This table holds calculated density and volume per atom for 10 crystals of space group Cmmm that contain boron. The method is r2SCAN, and the program is VASP. Mean atomic mass is given for reference. It is determined by the formula, not computed.

```
crystal      density (g/cm³)  mean atomic mass (u)  volume per atom (Å³)
Lu2Co3Ru3B4            10.27                    73                11.761
LaWB4                   8.73                    61                11.602
Lu2Co5RuB4             10.05                    66                10.857
Nb5B6                   7.40                    48                10.796
Ta5B6                  13.72                    88                10.669
Mo5B6                   8.32                    50                 9.879
ZrTiNb2B8               6.11                    34                 9.322
Cr2AlB2                 5.44                    31                 9.314
ZrTi2NbB8               5.53                    31                 9.171
Mn2AlB2                 5.92                    32                 8.895
```

The volume per atom ranges from 8.895 Å³ for Mn2AlB2 up to 11.761 Å³ for Lu2Co3Ru3B4. Crystals with a larger volume per atom mostly have a higher mean atomic mass too. Compare LaWB4 and Ta5B6. The volume per atom of LaWB4 is larger, 11.602 Å³ against 10.669 Å³, but its mean atomic mass is lower: 61 u against 88 u.